## Table of iron-doped crystals that contain oxygen with computed maximum atomic spin moment and distance to the site's neighbours

The table below lists maximum atomic spin moment and distance to the site's neighbours for 10 iron-doped crystals that contain oxygen, all calculated with PBEsol in Quantum ESPRESSO.

```
crystal     crystal structure                      defect  max. spin moment of an atom (μB)  mean distance to neighbours (Å)
Ba2HfTiO6               Fm-3m  Fe-doped, cell of 40 atoms                               1.6                            1.936
ZrTi2Pb3O9                 Pm  Fe-doped, cell of 30 atoms                               2.8                            1.951
MnMoO4                   P2/c  Fe-doped, cell of 24 atoms                               3.7                            2.043
RhIrO4                   Cmmm  Fe-doped, cell of 24 atoms                               0.9                            1.901
TiMnO3                    R3c  Fe-doped, cell of 40 atoms                               3.7                            2.081
BaTiO3                    R3m  Fe-doped, cell of 35 atoms                               2.9                            1.863
ScNbSi2O8               I-4m2  Fe-doped, cell of 36 atoms                               2.6                            1.737
CrO2                 P4_2/mnm  Fe-doped, cell of 24 atoms                               1.7                            1.879
MgMnO2                   C2/m  Fe-doped, cell of 32 atoms                               4.0                            2.169
LaNbSi2O8               I-4m2  Fe-doped, cell of 48 atoms                               1.4                            1.727
```

At one end of the distance to the site's neighbours range we find Fe-doped MgMnO2 with 2.169 Å, and at the other end Fe-doped LaNbSi2O8 with 1.727 Å. The maximum atomic spin moment and the distance to the site's neighbours move in the same direction for most of these crystals, with a larger maximum atomic spin moment generally meaning a larger distance to the site's neighbours.

The tendency does not hold for Fe-doped BaTiO3 compared with Fe-doped Ba2HfTiO6. Although the maximum atomic spin moment of Fe-doped BaTiO3 is larger, at 2.9 μB against 1.6 μB, its distance to the site's neighbours of 1.863 Å is smaller than the 1.936 Å of Fe-doped Ba2HfTiO6. Taking the 3 crystals that contain manganese on their own gives a mean distance to the site's neighbours of 2.098 Å, against 1.856 Å for the others.